All entries in the table below, the defect formation energy and density of states near the Fermi level of 8 silicon vacancies in crystals that contain silicon, are results of calculations with PBEsol performed in GPAW 26.7.0.

| crystal | crystal structure | defect | defect formation energy (eV) | DOS within 0.4 eV of the Fermi level (states/eV per atom) |
|---|---|---|---|---|
| Ti3NbSi4 | Pmmm | Si vacancy (site 2 of 2), −1.2% biaxial strain in the (001) plane, cell of 31 atoms | 2.2 | 0.638 |
| Co3NiSi8 | Pmmm | Si vacancy (next to 2 Co and 2 Ni), cell of 23 atoms | 2.4 | 0.358 |
| W3MoSi7Ge | Cm | Si vacancy (site 7 of 7), cell of 35 atoms | 2.9 | 0.314 |
| Pt2Si | I4/mmm | Si vacancy, cell of 23 atoms | 2.8 | 0.296 |
| CoNi2Si6 | P-3m1 | Si vacancy (next to 1 Co and 3 Ni), cell of 35 atoms | 1.9 | 0.250 |
| SrAl2Si2 | P-3m1 | Si vacancy, cell of 29 atoms | 1.7 | 0.225 |
| Si2GeC | Pmm2 | Si vacancy (next to 2 C), cell of 31 atoms | 1.4 | 0.202 |
| Si5Sn | P-3m1 | Si vacancy (site 2 of 5), cell of 35 atoms | 1.2 | 0.187 |

There is a general tendency for the density of states near the Fermi level to be higher where the defect formation energy is higher. Compare the Si vacancy in W3MoSi7Ge with the Si vacancy in Ti3NbSi4. Although the Si vacancy in W3MoSi7Ge has the higher defect formation energy (2.9 eV versus 2.2 eV), its density of states near the Fermi level of 0.314 states/eV per atom is lower than that of the Si vacancy in Ti3NbSi4, which is 0.638 states/eV per atom. Of the crystals in the table, the Si vacancy in Ti3NbSi4 has the highest density of states near the Fermi level, at 0.638 states/eV per atom, and the Si vacancy in Si5Sn the lowest, at 0.187 states/eV per atom.

We treat the defects as neutral, and take the pure elements as the source and sink of the exchanged atoms.